## Lattice parameter a, density, minimum optical phonon frequency and maximum zone-centre phonon frequency without LO shift for a set of crystals with the wurtzite structure

The following values of lattice parameter a, density, minimum optical phonon frequency and maximum zone-centre phonon frequency without LO shift were calculated for 8 crystals with the wurtzite structure with optB88-vdW, using SIESTA.

<table>
<tr><th>crystal</th><th>a (Å)</th><th>density (g/cm³)</th><th>min. optical phonon at Γ (cm⁻¹)</th><th>max. phonon at Γ, no LO shift (cm⁻¹)</th></tr>
<tr><td>BN</td><td>2.564</td><td>3.413</td><td>472</td><td>1121.58</td></tr>
<tr><td>GaN</td><td>3.226</td><td>5.858</td><td>131</td><td>654.94</td></tr>
<tr><td>MgS</td><td>4.069</td><td>2.002</td><td>95</td><td>337.13</td></tr>
<tr><td>InN</td><td>3.594</td><td>6.556</td><td>82</td><td>542.55</td></tr>
<tr><td>MgTe</td><td>4.606</td><td>3.655</td><td>50</td><td>259.53</td></tr>
<tr><td>SiSn</td><td>4.308</td><td>4.265</td><td>39</td><td>341.58</td></tr>
<tr><td>CdSe</td><td>4.375</td><td>5.356</td><td>33</td><td>180.93</td></tr>
<tr><td>HgS</td><td>4.250</td><td>7.151</td><td>14</td><td>288.02</td></tr>
</table>

The lattice parameter a ranges from 2.564 Å for BN to 4.606 Å for MgTe. In most cases, a higher maximum zone-centre phonon frequency without LO shift goes with a smaller lattice parameter a. MgTe and CdSe run against this tendency: MgTe has the higher maximum zone-centre phonon frequency without LO shift (259.53 cm⁻¹ against 180.93 cm⁻¹), yet its lattice parameter a is larger (4.606 Å against 4.375 Å).